# Tabulated effective electron mass, minimum direct gap, maximum zone-centre phonon frequency without LO shift and minimum optical phonon frequency of crystals of four elements

This memo reports the effective electron mass, minimum direct gap, maximum zone-centre phonon frequency without LO shift and minimum optical phonon frequency of 9 crystals of four elements. All values were calculated with GFN1-xTB using tblite.

```
crystal	structure	electron mass (mₑ)	minimum direct gap (eV)	max. phonon at Γ, no LO shift (cm⁻¹)	min. optical phonon at Γ (cm⁻¹)
Si4GeSnN8	R3m	0.48	2.846	747.0	176.61
AlB4P2N3	Cm	1.27	1.293	1167.0	-219.70
GaB3P2N2	Imm2	1.22	1.279	1208.7	-66.64
W3MoSe2S6	Imm2	0.79	1.152	428.9	23.69
AlB4As4N	R3m	0.36	1.141	828.0	74.94
GaB5P2N4	Amm2	0.40	0.845	1312.3	-310.41
GaB4P2N3	R3m	0.48	0.790	1032.9	107.40
B4AsP2N	Amm2	0.38	0.621	892.3	165.70
AlB3As2N2	Cm	0.30	0.525	871.8	-59.75
```

As a rule, though not without exceptions, the crystals with the larger minimum direct gap are also those with the larger effective electron mass. This does not hold for Si4GeSnN8 and GaB3P2N2. The minimum direct gap is 2.846 eV for Si4GeSnN8 and 1.279 eV for GaB3P2N2, whereas the effective electron mass is 0.48 mₑ for Si4GeSnN8 and 1.22 mₑ for GaB3P2N2, so that the effective electron mass of Si4GeSnN8 is smaller. A further exception concerns AlB4As4N and GaB4P2N3: AlB4As4N has the larger minimum direct gap (1.141 eV against 0.790 eV), yet its effective electron mass (0.36 mₑ) is smaller than that of GaB4P2N3 (0.48 mₑ). The 3 crystals that contain arsenic have a mean minimum direct gap of 0.762 eV, compared with 1.367 eV for the remaining crystals. Despite closely similar values of minimum direct gap (1.152 eV for W3MoSe2S6, 1.141 eV for AlB4As4N), the effective electron mass is 0.79 mₑ for W3MoSe2S6 and 0.36 mₑ for AlB4As4N.

For clarity, imaginary phonon frequencies are listed in the table as negative numbers. Any such entry indicates that the structure is unstable in this form.